### Computed transverse speed of sound, formation energy, elastic constant C33 and static permittivity of selected crystals that contain aluminium

Listed below are the transverse speed of sound, formation energy, elastic constant C33 and static permittivity of 7 crystals that contain aluminium. All values were calculated at the PBEsol level, with VASP used throughout.

| crystal | structure | transverse speed of sound (km/s) | formation energy (eV/atom) | C33 (GPa) | static relative permittivity |
|---|---|---|---|---|---|
| AlBO3 | R-3c | 6.32 | −2.825 | 328.51 | 8.48 |
| Al2GaBN4 | I-4 | 5.85 | −1.091 | 336.33 | 9.58 |
| Zn2Al3GaO8 | R-3m | 4.42 | −2.519 | 385.56 | 9.42 |
| ScAl2GaN4 | I-4 | 4.40 | −1.277 | 228.87 | 10.50 |
| LiZnAlF6 | P312 | 3.48 | −3.021 | 145.82 | 6.79 |
| YAl2InN4 | P-42m | 3.35 | −1.019 | 218.71 | 11.12 |
| ScAl2InSe6 | R3 | 2.44 | −0.914 | 116.12 | 22.60 |

Where the transverse speed of sound is higher, the elastic constant C33 is mostly higher too. A departure from this tendency is seen for AlBO3 and Zn2Al3GaO8. Although the transverse speed of sound of AlBO3 (6.32 km/s) is higher than that of Zn2Al3GaO8 (4.42 km/s), its elastic constant C33 is lower, at 328.51 GPa against 385.56 GPa.

The transverse speed of sound of Zn2Al3GaO8, 4.42 km/s, is close to that of ScAl2GaN4, 4.40 km/s. The elastic constant C33, however, is 385.56 GPa for Zn2Al3GaO8 and 228.87 GPa for ScAl2GaN4. Of all entries, AlBO3 has the highest transverse speed of sound and ScAl2InSe6 the lowest, with 6.32 km/s and 2.44 km/s respectively.